**Table of density of states near the Fermi level and defect formation energy for point defects in crystals that contain germanium**

Below are 8 point defects in crystals that contain germanium. Their density of states near the Fermi level and defect formation energy were computed at the r2SCAN level with GPAW.

```
crystal       crystal structure                                                           defect  DOS within 0.4 eV of the Fermi level (states/eV per atom)  defect formation energy (eV)
W2Si3Ge                    Amm2       Si-on-W antisite (next to 2 Ge and 8 Si), cell of 36 atoms                                                       0.22                         5.152
SrAg2Ge2                 I4/mmm                              Ag-on-Sr antisite, cell of 25 atoms                                                       0.34                         3.720
Nb2Mo2Si5Ge3               Amm2                       Ge vacancy (site 3 of 3), cell of 35 atoms                                                       0.36                         2.626
W2MoSi4Ge2                 Fmm2  Si vacancy (next to 2 Ge, 3 Mo, 3 Si and 2 W), cell of 26 atoms                                                       0.35                         2.437
Si4GeC                     Imm2                 C-on-Si antisite (next to 1 C), cell of 30 atoms                                                       0.02                         1.518
Si3Ge2C                    Imm2                                      C vacancy, cell of 29 atoms                                                       0.13                         1.174
In2GeTe4                      –                              Ge vacancy, sheet, cell of 27 atoms                                                       0.51                         0.737
Ge2PbC3                    P3m1                       Ge vacancy (site 1 of 2), cell of 23 atoms                                                       0.13                         0.582
```

Plotting the defect formation energy against the density of states near the Fermi level would give a scattered picture. In this table the two show no clear connection. Some crystals here contain carbon, namely 3 of them. Their density of states near the Fermi level averages 0.09 states/eV per atom. The rest average 0.36 states/eV per atom.